**Band gaps of crystals that contain zinc**

We calculate the band gaps of 19 crystals that contain zinc. We use HSE06@PBE and run the calculations in GPAW. The table below shows the results. We take the structures as relaxed with PBEsol. We list the mean atomic mass for comparison. It comes from the formula, not from the calculations.

| crystal | structure | band gap (eV) | mean atomic mass (u) |
|---|---|---|---|
| MgZn2CdTe4 | Pm | 1.9 | 97.23 |
| Ca2MgZnI2N2 | Cmm2 | 1.7 | 56.46 |
| ZnO | zinc blende | 2.4 | 40.69 |
| Zn3BeS4 | P3m1 | 3.9 | 41.67 |
| Mg4Zn3O7 | C2/m | 4.2 | 28.95 |
| MgZn3Se4 | I-42m | 2.6 | 67.04 |
| Zn4SnO5 | I-4 | 1.7 | 46.02 |
| BaZnCl2F2 | R-3m | 5.4 | 51.93 |
| Zn7HgTe2Se6 | Amm2 | 1.6 | 86.70 |
| Zn4Cd8Te4SeS7 | P1 | 1.6 | 82.27 |
| Zn6Se5S | P3m1 | 2.4 | 68.27 |
| Zn4Te2SeS | Amm2 | 1.8 | 78.47 |
| Zn3CdF8 | C2/m | 5.6 | 38.38 |
| Zn2Hg2SeS3 | P3m1 | 1.2 | 88.39 |
| Zn2AlGa3O8 | R-3m | 4.6 | 35.35 |
| BaZn2P2 | P-3m1 | 1.2 | 66.01 |
| Mg2Zn3CdSe6 | P3m1 | 2.0 | 69.25 |
| K2ZnH4 | I4/mmm | 2.4 | 21.09 |
| MgZnSiO4 | I2_12_12_1 | 5.3 | 25.97 |

Group the crystals. Those that contain selenium (7 of them) average 1.9 eV in band gap. The remaining ones average 3.4 eV. The band gap and the mean atomic mass tend to move in opposite directions. A larger band gap usually goes with a lower mean atomic mass. K2ZnH4 has a band gap of 2.4 eV and a mean atomic mass of 21.09 u. BaZnCl2F2 has a larger band gap, 5.4 eV. Its mean atomic mass, 51.93 u, is nonetheless higher. This pair goes against the trend. Another exception comes from MgZn2CdTe4 and BaZn2P2. The band gap of MgZn2CdTe4 is 1.9 eV, and that of BaZn2P2 is 1.2 eV. So MgZn2CdTe4 has the larger band gap. Still, its mean atomic mass of 97.23 u is higher than the 66.01 u of BaZn2P2.